Using UPET 0.3.1 and PET-OMAD-S, we determined the Debye temperature and volume per atom of 15 crystals that contain silicon. The table summarizes these results.

```json
[
  {"crystal": "Si7C3", "structure": "Imm2", "elastic Debye temperature (K)": 757.7, "volume per atom (Å³)": 13.539},
  {"crystal": "ZrSiO4", "structure": "I4_1/a", "elastic Debye temperature (K)": 705.7, "volume per atom (Å³)": 9.774},
  {"crystal": "VWSi4", "structure": "Cmmm", "elastic Debye temperature (K)": 633.2, "volume per atom (Å³)": 12.984},
  {"crystal": "WMoSi3Ge", "structure": "Amm2", "elastic Debye temperature (K)": 577.6, "volume per atom (Å³)": 13.698},
  {"crystal": "TaNbRe2Si8", "structure": "P-1", "elastic Debye temperature (K)": 553.2, "volume per atom (Å³)": 13.554},
  {"crystal": "Li2Al2SiGe", "structure": "P-4m2", "elastic Debye temperature (K)": 533.5, "volume per atom (Å³)": 17.335},
  {"crystal": "ZrSiC2", "structure": "R3m", "elastic Debye temperature (K)": 492.8, "volume per atom (Å³)": 13.217},
  {"crystal": "Zr2WMoSi4Ge4", "structure": "Pmc2_1", "elastic Debye temperature (K)": 452.5, "volume per atom (Å³)": 15.414},
  {"crystal": "ZrSiSe", "structure": "P4/nmm", "elastic Debye temperature (K)": 432.3, "volume per atom (Å³)": 17.954},
  {"crystal": "HfMoSi", "structure": "Ima2", "elastic Debye temperature (K)": 382.5, "volume per atom (Å³)": 16.064},
  {"crystal": "HfPtRuSi2", "structure": "I-4m2", "elastic Debye temperature (K)": 380.0, "volume per atom (Å³)": 15.232},
  {"crystal": "SrPd2Si2", "structure": "I4/mmm", "elastic Debye temperature (K)": 330.5, "volume per atom (Å³)": 18.063},
  {"crystal": "ZnCuAgSiS4", "structure": "I-4", "elastic Debye temperature (K)": 319.6, "volume per atom (Å³)": 18.823},
  {"crystal": "Si2Ge3Sn", "structure": "Imm2", "elastic Debye temperature (K)": 314.3, "volume per atom (Å³)": 23.358},
  {"crystal": "TaSiBi", "structure": "P4/nmm", "elastic Debye temperature (K)": 300.6, "volume per atom (Å³)": 19.210}
]
```

Across the table, the volume per atom mostly decreased where the Debye temperature increased. One deviation concerned WMoSi3Ge and ZrSiC2. Although WMoSi3Ge had the higher Debye temperature, with 577.6 K against 492.8 K, its volume per atom (13.698 Å³) was larger than that of ZrSiC2 (13.217 Å³). The extremes of the Debye temperature were 757.7 K for Si7C3 and 300.6 K for TaSiBi.